**A table of maximum shift of a host atom, outward shift of the neighbours and defect formation energy for point defects in crystals that contain zirconium**

For 11 point defects in crystals that contain zirconium, the following table gives the maximum shift of a host atom, outward shift of the neighbours and defect formation energy as calculated with PET-OMat-S in UPET.

```
crystal    crystal structure                                                                        defect  max. shift of a host atom (Å)  mean outward shift of neighbours (Å)  defect formation energy (eV)
ZrSi5N8                  I-4                                    Si vacancy (site 1 of 2), cell of 27 atoms                            0.9                                 −0.09                          7.32
Zr2Ta5C7                C2/m                                                  Zr vacancy, cell of 27 atoms                            0.1                                  0.01                          5.09
Zr6CN3                    R3                                     N vacancy (site 1 of 3), cell of 29 atoms                            0.1                                  0.07                          3.61
ZrSiC2                   R3m  C-on-Zr antisite, +3.6% biaxial strain in the (0001) plane, cell of 28 atoms                            0.5                                 −0.25                          3.42
Zr4HfN5                 R-3m                                    Zr vacancy (site 1 of 2), cell of 29 atoms                            0.1                                  0.09                          2.98
Zr5Al2C3                R-3m                                     C vacancy (site 1 of 2), cell of 29 atoms                            0.1                                  0.07                          2.37
Zr3CN                    R-3                                             C-on-N antisite, cell of 30 atoms                            0.0                                  0.02                          1.99
Zr2Ta3                  R-3m                                                  Zr vacancy, cell of 34 atoms                            1.0                                 −0.17                          0.03
ZrTiN                 Pmn2_1                                           Ti-on-Zr antisite, cell of 24 atoms                            0.1                                 −0.08                         −0.01
ZrSnSe2S2                  –                                     S-on-Se antisite, sheet, cell of 36 atoms                            0.2                                 −0.02                         −0.14
ZrTiO4                  Pnc2                                           Zr-on-Ti antisite, cell of 24 atoms                            0.1                                  0.12                         −1.05
```

For these crystals, the defect formation energy and the outward shift of the neighbours appear to vary independently of each other. Looking down the defect formation energy column, the largest value belongs to the Si vacancy in ZrSi5N8 (7.32 eV) and the smallest to the Zr-on-Ti antisite in ZrTiO4 (−1.05 eV).

These are neutral defects. The energies listed are for atoms exchanged with the pure elements.